**Computed Poisson's ratio, shear modulus and density, crystals of space group Cm that contain phosphorus**

Here we list 9 crystals of space group Cm that contain phosphorus together with their Poisson's ratio, shear modulus and density. The values are results of PET-OMat-S calculations that we run in UPET 0.3.1.

```json
[
  {"crystal": "In4SbPN2", "Poisson's ratio": 0.3320, "shear modulus (GPa)": 23, "density (g/cm³)": 5.81},
  {"crystal": "Ge2SnPbAs2P2", "Poisson's ratio": 0.3058, "shear modulus (GPa)": 21, "density (g/cm³)": 6.28},
  {"crystal": "Ga4Bi2AsP", "Poisson's ratio": 0.2747, "shear modulus (GPa)": 24, "density (g/cm³)": 5.99},
  {"crystal": "In2CdSnAsP3", "Poisson's ratio": 0.2667, "shear modulus (GPa)": 30, "density (g/cm³)": 4.81},
  {"crystal": "Ta3Nb3AsP5", "Poisson's ratio": 0.2632, "shear modulus (GPa)": 108, "density (g/cm³)": 8.92},
  {"crystal": "Al2Ga2PN3", "Poisson's ratio": 0.2580, "shear modulus (GPa)": 76, "density (g/cm³)": 4.15},
  {"crystal": "Al2Ga3Sb4P", "Poisson's ratio": 0.2463, "shear modulus (GPa)": 30, "density (g/cm³)": 4.62},
  {"crystal": "Al2Ga3Sb2As2P", "Poisson's ratio": 0.2421, "shear modulus (GPa)": 35, "density (g/cm³)": 4.48},
  {"crystal": "K4Na2Al2As3P", "Poisson's ratio": 0.2221, "shear modulus (GPa)": 15, "density (g/cm³)": 2.58}
]
```

As a rule, where the Poisson's ratio is higher, the density is higher too. Compare In4SbPN2 with Ta3Nb3AsP5: In4SbPN2 has the higher Poisson's ratio, 0.3320 against 0.2632, while its density of 5.81 g/cm³ is lower than the 8.92 g/cm³ of Ta3Nb3AsP5. On average, the density comes to 3.96 g/cm³ for the 4 crystals that contain aluminium and to 6.36 g/cm³ for the rest.